Crystals of space group R-3m and their elastic constant C11 and elastic constant C13

Below you'll find 14 crystals of space group R-3m with their elastic constant C11 and elastic constant C13. These are calculated values. The method was MACE-MPA-0, run in MACE.

```
crystal    C11 (GPa)  C13 (GPa)
ZrSi5N8          524        112
HfTaNb2N4        438        299
Sc4AlN5          424         85
NbV4N5           395        219
Fe4Ni            308         88
Al2Fe3Mo3        255        133
MnCdO2           233        100
FeNiSi4          223        101
Mn4C3O           195         34
CsLi6BiO6        162         37
LiPO2             95         74
NaSbS2            80         26
Pb5Te4Se          66         30
LaTlSe2           64         22
```

ZrSi5N8 comes out with the highest elastic constant C11, 524 GPa. At the other end is LaTlSe2, with 64 GPa. Crystals with a higher elastic constant C11 mostly have a higher elastic constant C13 as well. It is a tendency, not a strict rule. Sc4AlN5 and Al2Fe3Mo3 go against this. Sc4AlN5 has the higher elastic constant C11, 424 GPa against 255 GPa. Yet its elastic constant C13 is lower, 85 GPa against 133 GPa. Another exception is ZrSi5N8 compared with NbV4N5. ZrSi5N8 has the higher elastic constant C11, at 524 GPa against 395 GPa. Its elastic constant C13 is nonetheless lower, at 112 GPa against 219 GPa for NbV4N5. Split the table by whether the crystals contain nitrogen. The 4 that do average 445 GPa in elastic constant C11, the others 168 GPa.